The table summarizes LDA results from ABINIT 10.8.3 for the formation energy and band gap of 6 crystals that contain beryllium. Only the mean atomic mass is not computed here. It is fixed by the formula of each crystal.

| crystal | structure | formation energy (eV/atom) | band gap (eV) | mean atomic mass (u) |
|---|---|---|---|---|
| BeAl | WC type | 0.3571 | 0.00 | 18.0 |
| BePd2 | I4/mmm | −0.5242 | 0.00 | 74.0 |
| BeAl | CsCl type | 0.3103 | 0.00 | 18.0 |
| LiBeSb | P4/nmm | −0.2450 | 0.66 | 45.9 |
| Be2HgS3 | P3m1 | −0.7650 | 1.11 | 52.5 |
| MgBeSe2 | P3m1 | −0.9273 | 2.62 | 47.8 |

In this set the band gap and the formation energy pull in opposite directions: where the band gap is larger, the formation energy is mostly lower. LiBeSb does not fit this tendency: its band gap is larger than that of BePd2 (0.66 eV against 0.00 eV), yet its formation energy is higher (−0.2450 eV/atom against −0.5242 eV/atom).